The table below gives the mean nearest-neighbour distance, Debye temperature and formation energy of 11 crystals of two elements, all calculated with SevenNet-0 in SevenNet.

| crystal | mean nearest-neighbour distance (Å) | elastic Debye temperature (K) | formation energy (eV/atom) |
|---|---|---|---|
| Co5Pd (R32) | 2.50 | 333 | 0.04 |
| Mn2Mo (P6_3/mmc) | 2.45 | 319 | -0.12 |
| MnCo3 (P-6m2) | 2.44 | 487 | 0.03 |
| TiZn3 (Cu3Au type) | 2.78 | 255 | -0.23 |
| FeRu (R-3m) | 2.54 | 288 | 0.09 |
| AgMo7 (Im-3m) | 2.75 | 238 | 0.19 |
| Mg3As2 (P-3m1) | 2.69 | 264 | -0.58 |
| CuAg (WC type) | 2.75 | 218 | 0.13 |
| MnAl3 (Cu3Au type) | 2.71 | 293 | -0.20 |
| GaRu3 (Cu3Au type) | 2.70 | 177 | -0.01 |
| CdO (rock salt) | 2.39 | 332 | -1.05 |

If you compare two crystals, the one with the larger mean nearest-neighbour distance usually has the lower Debye temperature. Take TiZn3 and GaRu3, which do not fit: the mean nearest-neighbour distance of TiZn3 is larger (2.78 Å, against 2.70 Å for GaRu3), whilst its Debye temperature is higher (255 K, against 177 K). Compare Mn2Mo and MnCo3: nearly equal in mean nearest-neighbour distance (2.45 Å, 2.44 Å), yet clearly apart in Debye temperature (319 K, 487 K).